We ran SevenNet-0 calculations in SevenNet for 16 crystals of two elements, and the table gives their volume per atom and density. The mean atomic mass needs no calculation, since the formula already fixes it.

```
crystal    structure  volume per atom (Å³)  mean atomic mass (u)  density (g/cm³)
MnCo       CsCl type                10.753                    57            8.792
Li3N          P6/mmm                11.216                     9            1.289
Co3As          Pm-3n                11.512                    63            9.078
NiCu3     Cu3Au type                11.572                    62            8.945
GaFe3     Cu3Au type                12.237                    59            8.049
Ge3N4           P31c                12.762                    39            5.092
FePd3     Cu3Au type                14.818                    94           10.509
TaV           P2_1/m                16.090                   116           11.966
Mg2Ni         P6_222                17.075                    36            3.478
Ag3Pt     Cu3Au type                17.290                   130           12.454
CdPd          P4/mmm                17.603                   109           10.322
ZrTi2         P6/mmm                19.434                    62            5.325
GaAs     zinc blende                23.779                    72            5.050
LaGa2         P6/mmm                24.092                    93            6.395
CdHg            R-3m                25.080                   156           10.362
MgSe     zinc blende                26.979                    52            3.178
```

The density and the mean atomic mass tend to rise together: a higher density usually comes with a higher mean atomic mass. The tendency does not hold for MnCo and GaAs. The density of MnCo is higher, at 8.792 g/cm³ against 5.050 g/cm³, but its mean atomic mass is lower: 57 u against 72 u.

For GaAs the volume per atom is 23.779 Å³, and for MnCo it is 10.753 Å³. This is why GaAs ends up less dense, even with the heavier atoms. The same happens for NiCu3 and LaGa2. Although NiCu3 has the higher density of the two (8.945 g/cm³ for NiCu3, 6.395 g/cm³ for LaGa2), its mean atomic mass is lower, with 62 u against 93 u for LaGa2. The lower density of LaGa2 comes from its larger volume per atom: 24.092 Å³ for LaGa2 and 11.572 Å³ for NiCu3. This outweighs the heavier atoms of LaGa2. For the density, the two ends of the table are Li3N at 1.289 g/cm³ and Ag3Pt at 12.454 g/cm³. With a density of 10.509 g/cm³ for FePd3 and 10.362 g/cm³ for CdHg, the two are close in density. Their mean atomic masses, 94 u and 156 u, are clearly apart.